For this exercise, 8 crystals that contain antimony were calculated with DD-RSH-CAM in VASP, and the table gives their band gaps. These calculations start from structures that had already been relaxed with r2SCAN. The mean atomic mass is not a result of the calculations. It follows directly from the chemical formula.

```
crystal         structure  band gap (eV)  mean atomic mass (u)
TiIrSb       half-Heusler          1.569                   121
Al3InSb4            I-42m          1.476                    85
Al5InSb6             C222          1.737                    82
SbO2                 C2/c          4.171                    51
Al2GaSbP2            Imm2          1.427                    51
B5SbAs4               R3m          1.366                    48
Li9Sb2As             Immm          1.409                    32
Al3B3SbP2N3          P31m          1.198                    28
```

On the whole, a larger band gap goes with a higher mean atomic mass in this table. Not every pair follows this. Although SbO2 has a larger band gap than Al3InSb4 (4.171 eV against 1.476 eV), its mean atomic mass is lower (51 u against 85 u). Of the crystals in the table, SbO2 has the largest band gap, 4.171 eV, and Al3B3SbP2N3 the smallest, 1.198 eV.